This table collects calculated values of substitution energy and change in volume per atom for 9 point defects in crystals that contain gallium. The calculations used r2SCAN+D4 as implemented in the unnamed plane-wave code.

```
crystal     crystal structure                      defect  substitution energy (eV)  change in volume (%)
Ga3InSe3S                P3m1   P-doped, cell of 32 atoms                     1.591                -1.446
Th2Ga                  I4/mcm  Zn-doped, cell of 24 atoms                     0.795                -0.424
GaN               zinc blende  Br-doped, cell of 32 atoms                     5.842                 6.438
Ga2S3                      Cc  Sb-doped, cell of 40 atoms                     2.561                 2.020
Ga2TeSe2               I4_1md  Bi-doped, cell of 30 atoms                     1.224                 0.114
Ga2CuAsSe2              I-4m2  Bi-doped, cell of 30 atoms                     1.977                 2.196
AlGaBAs3                 P3m1  Si-doped, cell of 54 atoms                     1.308                -0.220
GaSe                    P-6m2  Li-doped, cell of 32 atoms                     0.699                 0.734
Ga3InSeS3                P3m1   I-doped, cell of 32 atoms                     1.709                 1.716
```

As a rule, a higher substitution energy goes with a larger change in volume per atom, though the rule need not hold for every pair. P-doped Ga3InSe3S and Li-doped GaSe form an exception. The substitution energy of P-doped Ga3InSe3S (1.591 eV) is higher than that of Li-doped GaSe (0.699 eV). Even so, the change in volume per atom of P-doped Ga3InSe3S (-1.446 %) is smaller than that of Li-doped GaSe (0.734 %). The substitution energy is highest for Br-doped GaN (5.842 eV). It is lowest for Li-doped GaSe (0.699 eV). Only neutral defects are treated. The pure elements serve as the source and sink for the atoms exchanged.